The 13 crystals of space group P4/mmm in the table are listed with their Young's modulus, formation energy and elastic constant C33. These were obtained from calculations with SevenNet-l3i5 in SevenNet.

| crystal | Young's modulus (GPa) | formation energy (eV/atom) | C33 (GPa) |
|---|---|---|---|
| Ti2CN | 401 | -1.38 | 510.7 |
| BaSrTiSnO6 | 235 | -2.64 | 280.4 |
| HfTiPb2O6 | 215 | -2.41 | 295.2 |
| MnFeNi6 | 204 | -0.09 | 228.9 |
| AlCuRh2 | 199 | -0.56 | 208.8 |
| Ba2HfPbO6 | 192 | -2.53 | 237.3 |
| Ba2TaSnO6 | 186 | -2.54 | 174.1 |
| SrNb2PbO6 | 169 | -2.35 | 304.1 |
| VCu2Ge | 108 | 0.03 | 186.4 |
| Rb2Sn2O5 | 95 | -1.46 | 88.9 |
| MnZn2Cu | 88 | -0.02 | 135.7 |
| NaInO | 81 | -0.89 | 154.9 |
| Zn4Te2SeS | 65 | -0.27 | 71.9 |

- A higher Young's modulus generally goes with a higher elastic constant C33.
- An exception: MnFeNi6, with a higher Young's modulus than SrNb2PbO6 (204 GPa against 169 GPa), has an elastic constant C33 of 228.9 GPa, which is lower than the 304.1 GPa of SrNb2PbO6.
- Highest value of elastic constant C33: Ti2CN, 510.7 GPa. Lowest value: Zn4Te2SeS, 71.9 GPa.
- Of the crystals in the table, 3 contain titanium. Their mean elastic constant C33 is 362.1 GPa, against 179.1 GPa for the remaining ones.